Calculated values of Debye temperature, shear modulus and Fermi velocity, crystals that contain aluminium

The table lists the Debye temperature, shear modulus and Fermi velocity of 6 crystals that contain aluminium, calculated with PBEsol in Quantum ESPRESSO.

| crystal | elastic Debye temperature (K) | shear modulus (GPa) | mean Fermi velocity (×10⁵ m/s) |
|---|---|---|---|
| AlRu (CsCl type) | 532.5 | 116.0 | 5.660 |
| AlFe (CsCl type) | 632.0 | 111.2 | 3.206 |
| TiAl3 (Cu3Au type) | 614.6 | 74.8 | 5.135 |
| Al2Co (antifluorite) | 480.4 | 53.1 | 5.688 |
| Al2Ir (antifluorite) | 299.4 | 42.5 | 8.474 |
| Al3Ag (Cu3Au type) | 289.8 | 22.9 | 12.978 |

Al3Ag shows the highest Fermi velocity in the table (12.978 ×10⁵ m/s). The lowest Fermi velocity belongs to AlFe (3.206 ×10⁵ m/s). Every crystal that ranks higher than another in Debye temperature ranks lower than it in Fermi velocity.